For 17 crystals that contain tin, the following table gives the mean nearest-neighbour distances. These values come from calculations with r2SCAN, carried out in VASP 6.6.1. The mean atomic mass given in the table is not a result of the calculations but follows directly from the chemical formula.

\begin{tabular}{lrr}
\hline
crystal & mean atomic mass (u) & mean nearest-neighbour distance (Å) \\
\hline
Ti2SnO6 (C2) & 34 & 1.82 \\
Si8GeSnC6 (Pm) & 31 & 1.96 \\
BaSnF6 (R-3m) & 46 & 2.08 \\
Ge2SnC (P-6m2) & 69 & 2.17 \\
Ba2CeSnO6 (P4/mmm) & 63 & 2.28 \\
Si6GeSn (R3m) & 45 & 2.41 \\
BeCdSnPbAs4 (I-4) & 93 & 2.42 \\
Si3Ge3Sn2 (Cm) & 67 & 2.47 \\
Ag2HgSnSe2S2 (C2) & 95 & 2.52 \\
Ge3Sn (P3m1) & 84 & 2.52 \\
AlCu6Sn (P-6m2) & 66 & 2.58 \\
Cu12Sn3Sb (Pmm2) & 78 & 2.61 \\
Nb6InSn (Pm-3) & 99 & 2.70 \\
Ag2PdSn (P3m1) & 110 & 2.78 \\
Zr5AgSn3 (P6\_3/mcm) & 102 & 2.93 \\
SnPb3S4 (P4/mmm) & 109 & 2.95 \\
Sn3PbSeS3 (Pm-3m) & 92 & 2.95 \\
\hline
\end{tabular}

Although Si6GeSn and BeCdSnPbAs4 hardly differ in mean nearest-neighbour distance (2.41 Å and 2.42 Å), they are clearly apart in mean atomic mass, the values being 45 u for Si6GeSn and 93 u for BeCdSnPbAs4. Crystals with a larger mean nearest-neighbour distance tend to have a higher mean atomic mass as well, although this is a tendency rather than a strict rule. AlCu6Sn and BeCdSnPbAs4 run against this tendency. AlCu6Sn has the larger mean nearest-neighbour distance (2.58 Å against 2.42 Å), while its mean atomic mass of 66 u is lower than the 93 u of BeCdSnPbAs4.

Calculations of this kind do not show whether all of these crystals can actually be made, and some of them exist only on paper.